The table below gives the density, band gap and lattice parameter a of 7 crystals of space group P-43m that contain tin, calculated with revTPSS in VASP. Unlike the other values, the mean atomic mass is fixed by the formula and was not calculated.

```
crystal   density (g/cm³)  band gap (eV)  mean atomic mass (u)  a (Å)
SiSn7               5.418          0.000                107.38   6.41
Sn3As4              5.654          0.573                 93.69   5.78
Ge5Sn3              5.433          0.000                 89.91   6.04
Hf3SnO8             9.790          3.839                 65.18   5.10
Si3Ge4Sn            4.419          0.244                 61.69   5.70
GeSn3C4             6.533          0.967                 59.60   4.95
Sn3C5               6.625          0.000                 52.02   4.71
```

At 6.41 Å, the lattice parameter a of SiSn7 is the largest in the table. The lattice parameter a of Sn3C5, at 4.71 Å, is the smallest. Where the lattice parameter a is larger, the mean atomic mass is generally higher too. One departure from the tendency involves Ge5Sn3 and Sn3As4. Although Ge5Sn3 has the larger lattice parameter a of the two, at 6.04 Å against 5.78 Å, its mean atomic mass of 89.91 u is lower than the 93.69 u of Sn3As4.